Below are 17 point defects in crystals that contain oxygen with their maximum gap near the Fermi level, maximum atomic spin moment and distance to the site's neighbours, as calculated using the unnamed code with r2SCAN.

```
crystal,crystal structure,defect,max. gap near the Fermi level (eV),max. spin moment of an atom (μB),mean distance to neighbours (Å)
In2CdO4,spinel,6.25% Mg,1.570,0.08,2.13
ScNbO4,P2/c,"Ca-doped, cell of 24 atoms",3.967,0.10,2.30
Y2O3,P-3m1,"Ba-doped, cell of 45 atoms",4.627,0.14,2.63
YAlO3,R32,"Sn-doped, cell of 40 atoms",2.370,0.15,2.22
TiO2,I4_1/amd,"Lu-doped, cell of 30 atoms",2.412,0.16,2.15
SiO2,I-42d,"Sb-doped, cell of 48 atoms",2.943,0.16,1.98
SrTiO3,I4/mcm,"Na-doped, cell of 40 atoms",2.344,0.27,2.14
BaZrO3,cubic perovskite,4.17% P,1.402,0.47,2.44
MgWO4,P2/c,"Ag-doped, cell of 24 atoms",2.082,0.49,2.22
Mg2ZrO4,I-42d,3.12% N,2.094,0.64,2.06
Tl2O,–,"11.1% N, sheet",0.678,0.64,2.54
Zr3Hf3N4O6,Cm,11.1% V,1.032,0.84,2.06
MgVO3,Cmcm,"S-doped, cell of 40 atoms",1.273,0.95,2.05
LaAlO3,R-3c,25% Ni,1.449,0.99,1.94
TiNiO3,R-3,"Cr-doped, cell of 40 atoms",2.044,2.39,2.00
GeO2,P4_12_12,"Co-doped, cell of 24 atoms",1.520,3.14,1.78
In2O3,R-3c,"Fe-doped, cell of 40 atoms",1.362,4.04,2.09
```

By and large, maximum atomic spin moment decreases as maximum gap near the Fermi level increases across these crystals. Compare Co-doped GeO2 with Tl2O with 11.1% N. The maximum gap near the Fermi level of Co-doped GeO2 is larger (1.520 eV against 0.678 eV), yet its maximum atomic spin moment (3.14 μB) is larger than that of Tl2O with 11.1% N (0.64 μB). Maximum gap near the Fermi level ranges from 0.678 eV for Tl2O with 11.1% N up to 4.627 eV for Ba-doped Y2O3.